Summary of volume per atom, shear modulus and bulk modulus in crystals that contain chlorine

This table covers 12 crystals that contain chlorine. Their volume per atom, shear modulus and bulk modulus were calculated in UPET at the PET-MAD-S 1.6 level.

| crystal | volume per atom (Å³) | shear modulus (GPa) | bulk modulus (GPa) |
|---|---|---|---|
| Cs2SnBr3Cl3 (R3m) | 34.44 | 5.1 | 11.0 |
| Rb4PdPtCl8 (I4/mmm) | 32.20 | 6.3 | 12.8 |
| CsRbPdCl6 (F-43m) | 29.15 | 7.1 | 11.9 |
| NaAg4Cl5 (C2/m) | 21.64 | 8.6 | 42.3 |
| Cs2LaAgCl6 (Fm-3m) | 33.06 | 8.8 | 24.1 |
| KHCl2 (I4/mcm) | 23.46 | 9.8 | 17.5 |
| NaAgCl2 (R-3m) | 21.89 | 11.5 | 36.1 |
| BaCl2 (fluorite) | 32.95 | 12.5 | 31.1 |
| K2ClF (P4/mmm) | 26.08 | 13.5 | 23.7 |
| Cs2NaScCl6 (Fm-3m) | 28.89 | 15.1 | 22.6 |
| Li4AgCl5 (I4/mmm) | 18.28 | 17.1 | 37.5 |
| Li2TaNbN2Cl2 (P3m1) | 13.25 | 34.0 | 68.9 |

- Of all entries, Cs2SnBr3Cl3 has the largest volume per atom, at 34.44 Å³, and Li2TaNbN2Cl2 the smallest, at 13.25 Å³.
- On the whole, entries whose volume per atom is larger show a lower bulk modulus.
- BaCl2 runs against this trend: its volume per atom is larger than that of KHCl2 (32.95 Å³ against 23.46 Å³), yet its bulk modulus, at 31.1 GPa, is higher than the 17.5 GPa of KHCl2.
- Likewise, the bulk modulus of Cs2LaAgCl6 is higher than that of CsRbPdCl6 (24.1 GPa against 11.9 GPa), even though Cs2LaAgCl6 has the larger volume per atom, 33.06 Å³ compared with 29.15 Å³.
- Mean volume per atom: 31.38 Å³ for the 4 crystals that contain caesium, 23.72 Å³ for the others.